Here we list minimum direct gap, density and volume per atom for 10 crystals of space group Fm-3m that contain chlorine. The calculations used optB88-vdW and were run in CP2K.

```
crystal,minimum direct gap (eV),density (g/cm³),volume per atom (Å³)
Cs2NaLaCl6,5.117,3.2,32.856
Cs2NaSbCl6,3.180,3.3,31.339
Cs2AgSbCl6,2.358,3.8,31.130
Cs2NaYCl6,5.094,3.2,30.465
Cs2InAgCl6,0.931,4.0,29.399
Cs2PtCl6,1.729,4.2,29.289
Cs2ScAgCl6,3.342,3.7,28.642
Cs2NaScCl6,3.905,3.2,28.587
Cs2NaAlCl6,3.953,3.3,26.981
Cs2AlAgCl6,2.293,3.8,26.947
```

The largest minimum direct gap belongs to Cs2NaLaCl6 (5.117 eV). The smallest minimum direct gap belongs to Cs2InAgCl6 (0.931 eV). Crystals with a larger minimum direct gap mostly have a lower density. There are exceptions. Compare Cs2PtCl6 and Cs2InAgCl6. Cs2PtCl6 has the larger minimum direct gap, 1.729 eV against 0.931 eV. But its density is higher, 4.2 g/cm³ against 4.0 g/cm³. For the 5 crystals that contain sodium, the minimum direct gap averages 4.250 eV. For the remaining crystals it averages 2.131 eV. Replacing one element by the next one down its group raises the minimum direct gap each time: Cs2NaScCl6 3.905 eV, Cs2NaYCl6 5.094 eV, Cs2NaLaCl6 5.117 eV.

These calculations do not show whether all of these crystals can be made. Some exist only on paper.